The table below lists the ionisation energy, band gap and electron affinity of 8 films that contain lithium, as calculated with LAK in VASP. Prior to these calculations, the crystal structures had been relaxed with r2SCAN.

```
crystal,crystal structure,film,ionisation energy (eV),band gap (eV),electron affinity (eV)
LiBO2(010),P2_1/c,10.9 Å,6.8,5.899,0.904
LiCl(110),rock salt,8.9 Å,7.1,5.687,1.379
Li2CN2(100),I4/mmm,5.5 Å,5.0,3.581,1.457
Li4HN(001),I4_1/a,4.9 Å,2.6,1.094,1.484
Li2S(11-20),P6_3/mmc,9.7 Å,5.4,3.697,1.684
Li2GeO3(100),Cmc2_1,14.5 Å,6.6,4.623,1.948
LiC(100),Immm,7.3 Å,6.3,4.028,2.265
Li2GePbS4(100),I-42m,16.2 Å,6.6,2.343,4.272
```

The largest band gap in the table belongs to LiBO2(010) (5.899 eV), the smallest to Li4HN(001) (1.094 eV). Where the band gap is larger, the ionisation energy is usually higher too. One departure from the trend concerns Li2S(11-20) and Li2GePbS4(100). With a band gap of 3.697 eV, Li2S(11-20) lies above Li2GePbS4(100) at 2.343 eV, but its ionisation energy, 5.4 eV, is lower than that of Li2GePbS4(100), 6.6 eV.